# Computed minimum direct gaps of crystals of two elements

Using VASP 6.6.1 and N12-SX, the minimum direct gaps were calculated for 7 crystals of two elements. The results are tabulated below. All calculations start from structures relaxed with r2SCAN+D3(BJ). The mean atomic mass column follows from the formula of each crystal and is included for reference.

```
crystal            mean atomic mass (u)  minimum direct gap (eV)
SiO2 (CdI2 type)                  20.03                    9.205
SiS2 (CdI2 type)                  30.74                    3.006
HfS2 (CdI2 type)                  80.87                    2.849
SnS2 (R-3m)                       60.94                    2.548
SiSe2 (CdI2 type)                 62.01                    1.973
HfS2 (Pa-3)                       80.87                    1.638
HfS2 (Fd-3m)                      80.87                    1.436
```

There is a general tendency for the minimum direct gap to decrease as the mean atomic mass increases, with some departures from it. One departure concerns HfS2 (CdI2 type) and SiSe2. The mean atomic mass is 80.87 u for HfS2 (CdI2 type) and 62.01 u for SiSe2, while the minimum direct gap is 2.849 eV and 1.973 eV respectively, so the minimum direct gap of HfS2 (CdI2 type) is larger despite the higher mean atomic mass. Splitting the table by whether the crystals contain silicon gives mean minimum direct gaps of 4.728 eV for those 3 and 2.118 eV for the rest.